**Bulk modulus and density across crystals that contain gallium**

What follows is a table of 15 crystals that contain gallium. The bulk modulus and density in it were calculated at the r2SCAN level with VASP. Only the mean atomic mass is not a result of the calculations, since it is just the formula weight divided by the number of atoms.

```
crystal        structure  mean atomic mass (u)  bulk modulus (GPa)  density (g/cm³)
Ga3BN4             P-43m                 34.50                 231              5.8
GaAlN2                Cm                 31.18                 204              4.7
Al2GaInN4          P-4m2                 36.82                 188              5.2
Ga3InN4               Cm                 47.50                 177              6.3
AlGaInN3          P6_3mc                 42.26                 176              5.6
GaN             P6_3/mmc                 41.87                 165              6.2
GaIn3N4               Cm                 58.78                 149              6.7
GaAlAs2            P-4m2                 61.64                  75              4.5
AlGaSbP               Pm                 62.36                  67              4.2
GaInCu2Se4           I-4                 78.44                  64              5.6
AlGaSbAs              Pm                 73.35                  62              4.7
AlGaIn2Sb2As2       Pmm2                 89.96                  56              5.2
GaInSb2            P-4m2                107.02                  47              5.6
GaAgTe2            I-42d                108.20                  47              5.9
GaHgSbTe             R3m                129.92                  45              6.8
```

On the whole, mean atomic mass and bulk modulus move in opposite directions here. Where the mean atomic mass is higher, the bulk modulus is usually lower. Ga3InN4 and GaN go against the trend. The mean atomic mass is higher for Ga3InN4 (47.50 u versus 41.87 u), but the bulk modulus of Ga3InN4 (177 GPa) is higher than that of GaN (165 GPa). In this set, Ga3BN4 has the highest bulk modulus, 231 GPa, and GaHgSbTe the lowest, 45 GPa.